# Maximum zone-centre phonon frequency without LO shift, bulk modulus and formation energy across crystals that contain mercury

Here we report the maximum zone-centre phonon frequency without LO shift, bulk modulus and formation energy for 11 crystals that contain mercury, all calculated with PBEsol using Quantum ESPRESSO.

```
crystal,structure,"max. phonon at Γ, no LO shift (cm⁻¹)",bulk modulus (GPa),formation energy (eV/atom)
Hg3SeS2,Imm2,272.17,57.13,-0.18
Zn2HgTe2Se,P3m1,194.76,50.79,-0.31
Cd2HgTe2Se,I-4m2,165.29,44.79,-0.33
CdHgS2,P-4m2,278.34,61.07,-0.40
ZnHgS2,R3m,324.99,67.18,-0.47
Zn2CdHgS4,R3m,332.22,67.62,-0.58
Zn2HgS3,I-4m2,311.02,72.62,-0.59
MgHgSe2,R3m,269.79,48.92,-0.69
Rb2HgO2,I4/mmm,615.90,28.03,-1.09
MgHgO2,P3m1,566.18,99.70,-1.40
Li2HgGeO4,C222_1,718.20,69.11,-1.58
```

The maximum zone-centre phonon frequency without LO shift and the formation energy tend to move in opposite directions: a higher maximum zone-centre phonon frequency without LO shift usually comes with a lower formation energy. ZnHgS2 breaks the pattern relative to MgHgSe2. Its maximum zone-centre phonon frequency without LO shift is higher (324.99 cm⁻¹ against 269.79 cm⁻¹), while its formation energy is higher (−0.47 eV/atom against −0.69 eV/atom). One more exception comes from Hg3SeS2 and Cd2HgTe2Se. Although Hg3SeS2 has the higher maximum zone-centre phonon frequency without LO shift, 272.17 cm⁻¹ compared with 165.29 cm⁻¹, its formation energy of −0.18 eV/atom is higher than the −0.33 eV/atom of Cd2HgTe2Se.